## Point defects in crystals that contain oxygen: calculated distance to the site's neighbours and change in volume per atom

The table lists 7 point defects in crystals that contain oxygen with their distance to the site's neighbours and change in volume per atom, calculated with PET-MAD-S 1.6+D3(BJ) in UPET.

```
crystal   crystal structure                                          defect  mean distance to neighbours (Å)  change in volume (%)
SrZrO3                 Pnma                      Ba-doped, cell of 40 atoms                            2.798                 0.974
InGaZnO4                R3m                                          25% Si                            1.759                -1.590
Mg2ZnO3                P3m1                                          25% Al                            1.892                -0.302
AlAgO2             P6_3/mmc                      Co-doped, cell of 32 atoms                            1.923                -0.194
MgTa2O6            P4_2/mnm                      Nb-doped, cell of 36 atoms                            1.985                 0.041
SnSiO4                 Cmmm  6.25% F, +1% biaxial strain in the (001) plane                            1.981                 1.390
TaNbO5                   Pm                                          10% Cl                            2.437                 1.361
```

Crystals with a larger distance to the site's neighbours mostly have a larger change in volume per atom as well. Ba-doped SrZrO3 and SnSiO4 with 6.25% F go against this tendency: Ba-doped SrZrO3 has the larger distance to the site's neighbours (2.798 Å against 1.981 Å), yet its change in volume per atom, 0.974 %, is smaller than that of SnSiO4 with 6.25% F, 1.390 %. With distances to the site's neighbours of 1.985 Å and 1.981 Å, Nb-doped MgTa2O6 and SnSiO4 with 6.25% F are almost equal in this respect. Their changes in volume per atom, 0.041 % and 1.390 %, are not.